Results for crystals that contain aluminium: shear modulus, density and longitudinal speed of sound

I ran MACE-MPA-0+D3(BJ) calculations in MACE for 18 crystals that contain aluminium, and the table gives the resulting shear modulus, density and longitudinal speed of sound. Unlike the other columns, the mean atomic mass is taken from the formula rather than from any calculation.

| crystal | shear modulus (GPa) | mean atomic mass (u) | density (g/cm³) | longitudinal speed of sound (km/s) |
|---|---|---|---|---|
| K2LaAlTe4 (C2/m) | 16.64 | 94 | 4.683 | 3.36 |
| Al2CuAgSe4 (I-4) | 18.34 | 68 | 4.921 | 4.26 |
| ScAlBi2O6 (R3) | 58.91 | 59 | 7.780 | 4.95 |
| AlGa5As6 (C222) | 36.45 | 69 | 4.999 | 4.99 |
| AlGaBi2O6 (R-3) | 72.03 | 61 | 8.826 | 5.08 |
| Al3Ga2InAs4P2 (P1) | 36.80 | 58 | 4.242 | 5.58 |
| Al4In2WO12 (P1) | 58.83 | 38 | 5.989 | 6.59 |
| LuAl2GaO6 (Cm) | 70.24 | 39 | 5.852 | 6.61 |
| Al8As5P3 (P2) | 37.99 | 43 | 3.268 | 6.65 |
| AlGaIn2O6 (P-3m1) | 78.72 | 42 | 6.140 | 6.76 |
| YAl2Ga4InN8 (Cm) | 71.19 | 41 | 5.476 | 6.82 |
| HfAl2SnO6 (P4/mmm) | 120.27 | 45 | 7.310 | 7.02 |
| Al5InP6 (P3m1) | 39.16 | 36 | 2.860 | 7.06 |
| LaYScAlO6 (R3) | 89.32 | 40 | 5.587 | 7.17 |
| ZnAlGaO4 (Imma) | 85.22 | 32 | 5.311 | 7.52 |
| Sc2AlInN4 (P2/m) | 136.89 | 36 | 5.544 | 8.60 |
| Al3PN2 (Imm2) | 73.13 | 23 | 3.002 | 9.15 |
| ScAlO3 (R-3) | 99.36 | 24 | 3.946 | 9.22 |

The shear modulus ranges from 16.64 GPa for K2LaAlTe4 to 136.89 GPa for Sc2AlInN4. There is a general tendency for the shear modulus to be higher in crystals whose longitudinal speed of sound is higher, with some departures.

An exception is Al5InP6: its longitudinal speed of sound (7.06 km/s) is higher than that of AlGaBi2O6 (5.08 km/s), yet its shear modulus (39.16 GPa) is lower than that of AlGaBi2O6 (72.03 GPa). Al3PN2 and HfAl2SnO6 do not follow the tendency either. For Al3PN2 the longitudinal speed of sound is higher (9.15 km/s, as opposed to 7.02 km/s for HfAl2SnO6), whereas its shear modulus is lower, 73.13 GPa compared with 120.27 GPa.